For each of 13 elemental crystals, the volume per atom and density were calculated using PBE+D3(BJ) as implemented in the unnamed plane-wave code, and the results are collected in the following table.

```json
[
  {"crystal": "N (P-1)", "volume per atom (Å³)": 23.4, "density (g/cm³)": 1.0},
  {"crystal": "N (P4_2/mnm)", "volume per atom (Å³)": 22.3, "density (g/cm³)": 1.0},
  {"crystal": "F (Cmme)", "volume per atom (Å³)": 17.4, "density (g/cm³)": 1.8},
  {"crystal": "Cs (fcc)", "volume per atom (Å³)": 111.1, "density (g/cm³)": 2.0},
  {"crystal": "S (P4_2/mnm)", "volume per atom (Å³)": 22.2, "density (g/cm³)": 2.4},
  {"crystal": "Ti (fcc)", "volume per atom (Å³)": 16.5, "density (g/cm³)": 4.8},
  {"crystal": "Se (R-3)", "volume per atom (Å³)": 25.2, "density (g/cm³)": 5.2},
  {"crystal": "Sn (diamond)", "volume per atom (Å³)": 35.5, "density (g/cm³)": 5.6},
  {"crystal": "Te (P3_121)", "volume per atom (Å³)": 32.1, "density (g/cm³)": 6.6},
  {"crystal": "Cu (hcp)", "volume per atom (Å³)": 11.3, "density (g/cm³)": 9.3},
  {"crystal": "Ag (hcp)", "volume per atom (Å³)": 16.9, "density (g/cm³)": 10.6},
  {"crystal": "Tl (bcc)", "volume per atom (Å³)": 29.6, "density (g/cm³)": 11.5},
  {"crystal": "Hf (bcc)", "volume per atom (Å³)": 21.5, "density (g/cm³)": 13.8}
]
```

Within this set, the volume per atom shows no systematic dependence on the density. The relation used throughout is that density equals mean atomic mass divided by volume per atom. The factor 1.6605 converts from u per Å³ to g/cm³. Across the table, the volume per atom is largest for Cs (111.1 Å³) and smallest for Cu (11.3 Å³).